The table below lists volume per atom, density and band gap for 11 crystals that contain aluminium. All values were calculated at the r2SCAN level with VASP.

```
crystal              volume per atom (Å³)  density (g/cm³)  band gap (eV)
AlIn4Sb5 (Imm2)                     33.96              5.4           0.37
TiAl6Ru3 (Amm2)                     14.07              6.1           0.00
Al2Ga3As5 (Imm2)                    22.80              4.6           1.53
Al3InSb2P2 (Pmm2)                   25.92              4.0           0.79
AlIn5As5P (Pm)                      26.98              5.2           0.49
Al3Ga3As2PN3 (P31m)                 16.20              4.4           0.00
Mg2Sc3AlO8 (R-3m)                   11.36              3.5           4.78
AlIn4As5 (Imm2)                     27.23              5.3           0.48
AlGaRh2 (Heusler)                   13.36              9.4           0.00
Al2Ga3BN6 (P3m1)                    10.22              4.8           3.28
Ti2TaAlRu4 (P4/mmm)                 14.54             10.1           0.00
```

A larger band gap mostly goes with a lower density in this set. A counterexample is AlIn4As5 against Al3Ga3As2PN3: its band gap is larger (0.48 eV against 0.00 eV), but its density of 5.3 g/cm³ is higher than the 4.4 g/cm³ of Al3Ga3As2PN3.